We calculated the mean nearest-neighbour distance, longitudinal speed of sound and Debye temperature of 9 crystals of space group Amm2 with SevenNet-0, using SevenNet, and the results are collected in the following table.

\begin{tabular}{lrrr}
\hline
crystal & mean nearest-neighbour distance (Å) & longitudinal speed of sound (km/s) & elastic Debye temperature (K) \\
\hline
MgZnSi4O10 & 1.747 & 8.096 & 692 \\
Nb3Mo2C2N3 & 2.219 & 7.459 & 595 \\
Ti3CoPd2Ge3 & 2.492 & 4.817 & 283 \\
Sc4ZrHfO10 & 2.058 & 7.075 & 496 \\
CaZr2PbO6 & 2.128 & 5.161 & 374 \\
TaNbWP3 & 2.495 & 5.404 & 351 \\
La2SiGe & 2.893 & 3.862 & 212 \\
Y4ZrHfO10 & 2.137 & 6.311 & 404 \\
CoCu2Mo & 2.550 & 5.085 & 315 \\
\hline
\end{tabular}

The highest longitudinal speed of sound in the table is that of MgZnSi4O10, at 8.096 km/s, whereas La2SiGe, at 3.862 km/s, has the lowest. Crystals with a higher Debye temperature tend to have a higher longitudinal speed of sound as well. One departure from the trend involves CaZr2PbO6 and TaNbWP3: CaZr2PbO6 has the higher Debye temperature of the two (374 K versus 351 K) but the lower longitudinal speed of sound (5.161 km/s versus 5.404 km/s). The mean longitudinal speed of sound is 6.661 km/s for the 4 crystals that contain oxygen and 5.325 km/s for the rest of the set.